### Computed band gap on the k-point mesh and formation energy of selected crystals of four elements

Below are the band gap on the k-point mesh and formation energy of 14 crystals of four elements. They were calculated, not measured. The method was PBE+U, and the program was VASP. A gap below 0.1 eV counts as zero.

```
crystal,structure,gap on the k-point mesh (eV),formation energy (eV/atom)
Nd3GdAl4O12,Pm,4.35,-3.68
NaGdTi2O6,Pmn2_1,2.42,-3.42
CaLi2CoF7,Ima2,1.73,-3.08
LiCr2PbF9,C2/c,3.23,-2.99
Sr4MnRe2O12,R3m,0.77,-2.66
Rb2CoSi2O6,C222_1,3.25,-2.64
Li4TiCrO6,C2,1.22,-2.62
V3BiO4F6,I4/mmm,1.31,-2.58
Ti2MnAs2O10,P2_1/c,2.30,-2.48
Ba3Ni2MoO9,P6_3/mmc,0.00,-2.25
KGd2CuS4,Cmcm,1.03,-1.89
CoAg2SiO4,Pc,0.48,-1.65
Ca2EuInN3,Cmcm,0.00,-0.71
Gd2Tl2Bi3Sb,P6/mmm,0.00,-0.29
```

In most pairs of crystals, the one with the larger band gap on the k-point mesh has the lower formation energy. Compare Ti2MnAs2O10 with Sr4MnRe2O12. Ti2MnAs2O10 has the larger band gap on the k-point mesh of the two, 2.30 eV against 0.77 eV. Its formation energy is still higher, -2.48 eV/atom against -2.66 eV/atom. This pair is an exception.

Limitation: the calculations say nothing about whether the crystals can be made. Some exist only on paper.